For 7 crystals of space group F-43m that contain chlorine, the longitudinal speed of sound, volume per atom and transverse speed of sound were calculated with PBE, using VASP 6.6.1. The results are given in the table below.

```
crystal      longitudinal speed of sound (km/s)  volume per atom (Å³)  transverse speed of sound (km/s)
CsRbHfCl6                                   2.1                 32.88                             1.163
CsRbPtCl6                                   2.2                 31.27                             1.205
CsRbSnCl6                                   2.2                 32.96                             1.234
CsRbTiCl6                                   2.4                 31.32                             1.303
RbKHfCl6                                    2.4                 30.53                             1.321
CsRbInAgCl6                                 3.2                 29.79                             1.552
Li4ZnCdCl8                                  4.1                 21.34                             2.047
```

Among these crystals, the volume per atom of CsRbSnCl6 is the largest, at 32.96 Å³. That of Li4ZnCdCl8 is the smallest, at 21.34 Å³. The table shows a tendency for the volume per atom to be smaller in crystals whose longitudinal speed of sound is higher. One exception concerns CsRbSnCl6 and CsRbHfCl6. The longitudinal speed of sound is higher for CsRbSnCl6 (2.2 km/s) than for CsRbHfCl6 (2.1 km/s), while the volume per atom of CsRbSnCl6, at 32.96 Å³, is larger than that of CsRbHfCl6, at 32.88 Å³.